Mean nearest-neighbour distance, formation energy and transverse speed of sound across crystals that contain antimony, as calculated

The mean nearest-neighbour distance, formation energy and transverse speed of sound shown for these 13 crystals that contain antimony are calculated values, obtained with PBEsol in Quantum ESPRESSO 7.5. The mean atomic mass is not a calculated result. It follows directly from the chemical formula.

```
crystal	structure	mean atomic mass (u)	mean nearest-neighbour distance (Å)	formation energy (eV/atom)	transverse speed of sound (km/s)
Al6SbAs4P	Cm	51	2.439	-0.39	3.25
NbFeSb	half-Heusler	90	2.549	-0.39	3.15
Sr2CaSbN	P4/mmm	70	2.698	-1.06	3.10
Sc4Ni3PdSb4	P-43m	79	2.630	-0.97	3.08
Sr6BiSbN2	Fm-3m	88	2.788	-0.99	2.75
AlGa2SbAs2	Imm2	73	2.499	-0.24	2.74
Nb6SnSb	Pm-3	100	2.680	-0.28	2.70
BaMg2SbAs	C2/m	77	2.875	-0.86	2.60
Mg6SbAs3	Cm	49	2.677	-0.54	2.41
PtSb2	Pa-3	146	2.676	-0.49	2.40
Sc4BiSb3	Pm-3m	94	2.919	-0.92	2.39
Sr3SbCl3	Pm-3m	70	3.104	-1.97	2.36
K4CdSb2	R-3m	73	3.150	-0.40	1.48
```

Of all the crystals listed, Al6SbAs4P has the highest transverse speed of sound (3.25 km/s) and K4CdSb2 the lowest transverse speed of sound (1.48 km/s). Where the mean nearest-neighbour distance is larger, the transverse speed of sound is usually lower. One pair that goes against it is Sr6BiSbN2 and PtSb2. Although Sr6BiSbN2 has the larger mean nearest-neighbour distance, 2.788 Å compared with 2.676 Å, its transverse speed of sound of 2.75 km/s is higher than the 2.40 km/s of PtSb2.

Calculations of this kind do not show whether all of these crystals can be made. Some of them exist only on paper.